Band gap, effective hole mass and effective electron mass calculated for crystals of space group R3m

Calculations with LDA in SIESTA provided the band gap, effective hole mass and effective electron mass of the 12 crystals of space group R3m listed here. Structural relaxation was done separately, with PBE, before these calculations. The mean atomic mass is not a calculated result but follows directly from the formula.

```
crystal     mean atomic mass (u)  band gap (eV)  hole mass (mₑ)  electron mass (mₑ)
Mg5SeS4                    32.87            2.6            0.71                0.23
Y2Sc2GaN5                  40.75            0.3            0.59                0.28
MgZn4S5                    44.61            2.1            0.45                0.17
Zn3Cd2SeS4                 62.82            1.2            0.31                0.12
Al2AsP                     39.96            1.3            0.29                0.32
ScGaAs2                    66.13            0.6            0.27                0.08
AlGa3InP5                  50.58            1.0            0.24                0.13
Al2In3P5                   55.33            1.1            0.21                0.10
AlGaAsP                    50.65            1.0            0.20                0.10
Ga5As2P3                   59.14            0.7            0.12                0.05
Al4GaSb5                   78.65            0.5            0.10                0.05
Si2Ge3                     54.81            0.3            0.07                0.05
```

Mg5SeS4 shows the largest effective hole mass in the table, 0.71 mₑ, while Si2Ge3 shows the smallest, 0.07 mₑ. As a tendency, the effective electron mass is larger for the crystals with a larger effective hole mass.

Mg5SeS4 and Al2AsP run against this tendency. The effective hole mass is 0.71 mₑ for Mg5SeS4 and 0.29 mₑ for Al2AsP, but the effective electron mass of Mg5SeS4, 0.23 mₑ, is smaller than that of Al2AsP, 0.32 mₑ. Of the crystals in the table, 3 contain sulfur. Their mean effective hole mass is 0.49 mₑ, while the others average 0.23 mₑ.